# Calculated band gaps for crystals of space group Fm-3m

Calculated values of band gaps for 10 crystals of space group Fm-3m follow. Method: r2SCAN, program: VASP. Geometry relaxation was done separately, with PBEsol. The mean atomic mass is derived from the composition alone, not from the calculations.

| crystal | mean atomic mass (u) | band gap (eV) |
|---|---|---|
| Ba2YbRuO6 | 64.48 | 0.8 |
| MgZn7O8 | 38.12 | 1.7 |
| Na2ScAuF6 | 40.19 | 1.3 |
| PbSbO3 | 75.39 | 0.2 |
| MnFePt6 | 160.16 | 0.0 |
| BaSrZr2O6 | 50.34 | 3.8 |
| Ni3Pd | 70.62 | 0.0 |
| Sr2VReS6 | 60.48 | 0.0 |
| Sr2ZrTiO6 | 41.03 | 2.9 |
| K2InBiI6 | 116.34 | 0.2 |

Crystals with a higher mean atomic mass mostly have a smaller band gap. PbSbO3 and Sr2VReS6 go against this: PbSbO3 has the higher mean atomic mass (75.39 u against 60.48 u), yet its band gap is larger, 0.2 eV against 0.0 eV. 3 entries contain strontium. Their band gap averages 2.2 eV, compared with 0.6 eV for the others.